Calculated elastic constant C44, bulk modulus, mean nearest-neighbour distance and elastic constant C11 for crystals that contain silicon

Take 8 crystals that contain silicon. Their elastic constant C44, bulk modulus, mean nearest-neighbour distance and elastic constant C11 were worked out with PET-MAD-S 1.6 in UPET, and that is what the table shows.

| crystal | C44 (GPa) | bulk modulus (GPa) | mean nearest-neighbour distance (Å) | C11 (GPa) |
|---|---|---|---|---|
| SiGe4Sn3 (P-43m) | 37 | 54.8 | 2.5225 | 82.57 |
| Si12Ge3Sn (R3m) | 43 | 79.6 | 2.3806 | 150.14 |
| Si7Ge (P-43m) | 67 | 84.8 | 2.3642 | 137.55 |
| ThCu2Si2 (P4/nmm) | 33 | 118.2 | 2.5353 | 186.47 |
| Mo2SiP (P-6m2) | 188 | 197.2 | 2.4574 | 364.05 |
| SiC (zinc blende) | 227 | 203.9 | 1.8872 | 355.71 |
| Mo2SiC (R-3m) | 123 | 207.0 | 2.2569 | 252.06 |
| SiGe4SnN8 (R3m) | 155 | 236.3 | 1.8982 | 488.69 |

Looking across the table, a higher elastic constant C11 tends to come with a higher bulk modulus. Compare Mo2SiP with Mo2SiC. The elastic constant C11 is higher for Mo2SiP (364.05 GPa against 252.06 GPa), but the bulk modulus of Mo2SiP is lower (197.2 GPa against 207.0 GPa). Of all the crystals here, the bulk modulus is highest for SiGe4SnN8 (236.3 GPa) and lowest for SiGe4Sn3 (54.8 GPa).